Calculated elastic constant C33, shear modulus and longitudinal speed of sound for crystals that contain titanium

I ran SevenNet-0 calculations in SevenNet 0.13.0 for 10 crystals that contain titanium, and the table collects the resulting elastic constant C33, shear modulus and longitudinal speed of sound.

| crystal | C33 (GPa) | shear modulus (GPa) | longitudinal speed of sound (km/s) |
|---|---|---|---|
| TiPd (P4/mmm) | 245.1 | 18.1 | 4.6 |
| ZrTiGe2O6 (R3m) | 108.4 | 27.9 | 5.3 |
| TiNb2C (R-3m) | 230.5 | 36.7 | 5.7 |
| Ti2GaCo3 (P6_3/mmc) | 277.0 | 41.6 | 5.8 |
| TiW2CN2 (P-6m2) | 713.5 | 79.8 | 6.2 |
| ZrHfTiN3 (I4mm) | 466.1 | 110.0 | 7.0 |
| TiMoN (R3m) | 483.1 | 115.6 | 7.5 |
| ZrTiVN3 (I4mm) | 363.9 | 94.5 | 7.8 |
| MgTiO3 (R3c) | 234.8 | 64.4 | 7.9 |
| ZrTi2NbN4 (P4/mmm) | 559.9 | 114.8 | 8.3 |

The highest longitudinal speed of sound in the table belongs to ZrTi2NbN4, at 8.3 km/s, and the lowest to TiPd, at 4.6 km/s. I see a general tendency for the shear modulus to be higher when the longitudinal speed of sound is higher. It is a tendency, not a law. The rule does not hold for MgTiO3 compared with ZrHfTiN3. Its longitudinal speed of sound is higher (7.9 km/s versus 7.0 km/s), but its shear modulus is lower (64.4 GPa versus 110.0 GPa). Whether each of these crystals can be made is not something these calculations reveal, and some of them are known only on paper.